Below are effective electron mass, maximum zone-centre phonon frequency without LO shift and mean nearest-neighbour distance for 9 crystals that contain oxygen. Every value is a calculated result. The calculations used PW91 and were run in SIESTA 5.4.2.

<table>
<tr><th>crystal</th><th>structure</th><th>electron mass (mₑ)</th><th>max. phonon at Γ, no LO shift (cm⁻¹)</th><th>mean nearest-neighbour distance (Å)</th></tr>
<tr><td>ScAlO3</td><td>R3c</td><td>3.362</td><td>682</td><td>1.931</td></tr>
<tr><td>LuTaO4</td><td>P2_1</td><td>1.742</td><td>774</td><td>2.041</td></tr>
<tr><td>Ti2N2O</td><td>Cmc2_1</td><td>0.939</td><td>854</td><td>1.859</td></tr>
<tr><td>BaZr2SnO6</td><td>Pmm2</td><td>0.742</td><td>691</td><td>2.180</td></tr>
<tr><td>BaCaTi2O6</td><td>P4mm</td><td>0.639</td><td>751</td><td>2.045</td></tr>
<tr><td>Li2TaNbO6</td><td>R-3</td><td>0.603</td><td>874</td><td>2.003</td></tr>
<tr><td>La4Se3S2O2</td><td>Amm2</td><td>0.392</td><td>396</td><td>2.598</td></tr>
<tr><td>LaZnPO</td><td>P4/nmm</td><td>0.248</td><td>458</td><td>2.446</td></tr>
<tr><td>MgZnIn4O8</td><td>F-43m</td><td>0.192</td><td>568</td><td>2.107</td></tr>
</table>

Of all crystals in the table, ScAlO3 has the largest effective electron mass, with 3.362 mₑ. MgZnIn4O8 has the smallest, with 0.192 mₑ. Crystals with a larger effective electron mass mostly have a smaller mean nearest-neighbour distance. The tendency does not hold for every pair. For BaZr2SnO6, the effective electron mass is larger than for Li2TaNbO6 (0.742 mₑ and 0.603 mₑ), but the mean nearest-neighbour distance is larger (2.180 Å and 2.003 Å). A further exception concerns La4Se3S2O2 and MgZnIn4O8. Of the two, La4Se3S2O2 has the larger effective electron mass: 0.392 mₑ compared with 0.192 mₑ. Yet the mean nearest-neighbour distance of La4Se3S2O2 is larger than that of MgZnIn4O8: 2.598 Å compared with 2.107 Å.

The results say nothing about whether every crystal can be made. Some of these crystals exist only on paper.